## A table of maximum atomic spin moment and ionisation energy for sheets that contain sulfur

Collected here are 8 sheets that contain sulfur together with their maximum atomic spin moment and ionisation energy, as calculated in Quantum ESPRESSO 7.5 with PBE.

```
crystal	max. spin moment of an atom (μB)	ionisation energy (eV)
MnFeP2S6	4.1	5.2
MnPtSe2S2	2.9	5.6
CrPS4	2.7	5.8
CrCoS2Br2	2.6	5.8
Cr3CoS4Br4	2.7	5.8
CrSBr	2.7	5.9
CrSiS3	2.8	5.9
MnPtS4	2.9	6.2
```

In this table, the maximum atomic spin moment and the ionisation energy show no clear relation to each other. Averaged over the 5 crystals that contain chromium, the maximum atomic spin moment comes to 2.7 μB. For the remaining crystals the mean is 3.3 μB.